# Crystals that contain tellurium: elastic constants C13

The table below lists the elastic constants C13 of 11 crystals that contain tellurium, calculated with PET-OMAD-S in UPET 0.3.1. The mean atomic mass needed no calculation beyond the formula.

\begin{tabular}{lrrr}
\hline
crystal & structure & mean atomic mass (u) & C13 (GPa) \\
\hline
Cd4SnTe4Se & R3m & 116 & 40.24 \\
ZnCd2TeS2 & P3m1 & 80 & 37.66 \\
Mg2Zn3TeS4 & R3m & 50 & 36.05 \\
Mg8Te3Se4S & R-3m & 58 & 35.83 \\
Zn4HgTe2Se3 & R3m & 95 & 34.62 \\
GaAgTeSe & P4/mmm & 96 & 34.48 \\
Zn5Te2Se3 & R3m & 82 & 33.93 \\
MgCd3Te2S2 & R3m & 85 & 32.97 \\
ZnBeTeSe & R3m & 70 & 30.81 \\
KLiCdTe2 & I-4m2 & 83 & 9.79 \\
Ge3Te2S & I4/mmm & 84 & 6.82 \\
\hline
\end{tabular}

The elastic constant C13 did not follow the mean atomic mass in any clear way here. Cd4SnTe4Se came out with the highest elastic constant C13, 40.24 GPa, while Ge3Te2S had the lowest elastic constant C13, 6.82 GPa.